# Density of states near the Fermi level and work function across a set of sheets that contain selenium

We calculated the density of states near the Fermi level and work function of 13 sheets that contain selenium with rev-vdW-DF2, using CP2K 2026.2. The results are shown in the table below.

```
crystal,form,DOS within 0.2 eV of the Fermi level (states/eV per atom),work function (eV)
ZrSnSe2S2,2 layers,0.19,6.3
TiSnSe2S2,single layer,0.23,6.0
TaNbSe2S2,2 layers,0.70,6.0
NbSe2,single layer,0.92,5.7
TaMoSe4,single layer,0.58,5.6
TaSe2,single layer,0.81,5.5
MoSnSe2S2,single layer,0.58,5.5
TiReSe4,single layer,0.41,5.3
Nb2PdSe6,single layer,0.21,5.3
Cd2TeSe,single layer,0.21,5.0
PtSe,single layer,0.65,5.0
HfTaSe4,single layer,0.36,4.9
ReWSe4,single layer,0.39,4.4
```

The work function spans a range from 4.4 eV for ReWSe4 up to 6.3 eV for ZrSnSe2S2. These are the smallest and largest values in the table. It is natural to ask whether the density of states near the Fermi level and the work function are linked. For the crystals in this table, there is no clear sign that they are. Taking the mean work function over the 4 crystals that contain sulfur gives 6.0 eV. For the remaining crystals, the mean is 5.2 eV.